### Computed degree of spin polarisation near the Fermi level and maximum atomic spin moment for a set of crystals of space group P6/mmm

Calculated values of the degree of spin polarisation near the Fermi level and maximum atomic spin moment are presented for 7 crystals of space group P6/mmm. The calculations were carried out with GPAW at the PBE level. The calculations employ structures relaxed in advance with PBEsol. The column for mean atomic mass is taken from the formula and is not a result of the calculations.

| crystal | degree of spin polarisation (%) | mean atomic mass (u) | max. spin moment of an atom (μB) |
|---|---|---|---|
| YCo5 | 77 | 64 | 1.526 |
| LaCo5 | 80 | 72 | 1.483 |
| Ni | 79 | 59 | 0.671 |
| YNi5 | 24 | 64 | 0.371 |
| CeIr3B2 | 44 | 123 | 0.349 |
| LuNi5 | 12 | 78 | 0.280 |
| TiGa2 | 28 | 62 | 0.229 |

On the whole, the data show a positive tendency, with a higher degree of spin polarisation near the Fermi level mostly found alongside a larger maximum atomic spin moment. YCo5 and LaCo5 run counter to this tendency. The maximum atomic spin moment of YCo5 (1.526 μB) exceeds that of LaCo5 (1.483 μB), whereas the degree of spin polarisation near the Fermi level of YCo5 (77 %) is lower than that of LaCo5 (80 %). LaCo5 shows the highest degree of spin polarisation near the Fermi level of the set (80 %). At the other end lies LuNi5, with 12 %.